## Longitudinal speed of sound, band gap, Poisson's ratio and density of states near the Fermi level of crystals of four elements

The table gives calculated values for 7 crystals of four elements. It shows the longitudinal speed of sound, band gap, Poisson's ratio and density of states near the Fermi level. We used PBEsol in VASP for all of them.

```
crystal	longitudinal speed of sound (km/s)	band gap (eV)	Poisson's ratio	DOS within 0.2 eV of the Fermi level (states/eV per atom)
Al5CuWMo (P4/mmm)	6.7	0.0	0.2215	0.12
NbW2CN2 (P3m1)	7.1	0.0	0.2535	0.32
Ba2TiMoO6 (Fm-3m)	7.0	0.0	0.2568	0.32
Ba2ZrNbO6 (Fm-3m)	6.8	0.0	0.2696	0.20
LaNi2B2C (I4/mmm)	6.2	0.0	0.3275	0.37
TiAlCoRh (P4mm)	6.3	0.0	0.3353	0.63
Al3NiPtIr (P4mm)	5.3	0.0	0.3363	0.31
```

The longitudinal speed of sound and the Poisson's ratio tend to move in opposite directions. A crystal with a higher longitudinal speed of sound usually has a lower Poisson's ratio. Ba2TiMoO6 and Al5CuWMo go against this trend. The longitudinal speed of sound of Ba2TiMoO6 is higher (7.0 km/s against 6.7 km/s). But its Poisson's ratio is higher (0.2568 against 0.2215). The Poisson's ratio is highest for Al3NiPtIr, at 0.3363. It is lowest for Al5CuWMo, at 0.2215. PBEsol usually gives band gaps that are smaller than measured values.